The following table gives the density and mean nearest-neighbour distance for 21 crystals of space group Imm2. These values come from PBEsol calculations carried out in VASP.

| crystal | density (g/cm³) | mean nearest-neighbour distance (Å) |
|---|---|---|
| MgSiO3 | 3.85 | 1.815 |
| AlGa2N3 | 5.22 | 1.909 |
| ScAl2InO6 | 5.28 | 1.925 |
| Hf3Ge3N8 | 8.66 | 1.964 |
| Cs2Al2As2O7 | 3.96 | 1.972 |
| Ga3Fe3N4Cl4 | 4.73 | 2.038 |
| ZrNbSnPbO6 | 7.25 | 2.076 |
| BaSr2CaZr4O12 | 5.29 | 2.144 |
| HfNb3N4 | 10.02 | 2.191 |
| HfTa2W2C5 | 14.80 | 2.198 |
| YCr5Fe7 | 7.97 | 2.328 |
| Ta3Nb2Si3C2 | 9.71 | 2.328 |
| AlGa2As3 | 4.75 | 2.452 |
| In2BSb2P | 5.65 | 2.459 |
| Mg5TeSeS3 | 2.80 | 2.514 |
| GaIn4Sb3P2 | 5.42 | 2.565 |
| NiPtMo | 14.37 | 2.620 |
| K2TiBr2Cl4 | 2.90 | 2.626 |
| Ge2SnSeS2 | 5.22 | 2.668 |
| BaSrCa2Sb2O | 4.63 | 2.777 |
| SnPb2SeS2 | 7.22 | 2.918 |

Values of the density lie between 2.80 g/cm³, for Mg5TeSeS3, and 14.80 g/cm³, for HfTa2W2C5. The mean nearest-neighbour distance and the density show no clear relation in this set. The 3 crystals that contain hafnium have a mean density of 11.16 g/cm³, compared with 5.90 g/cm³ for the others.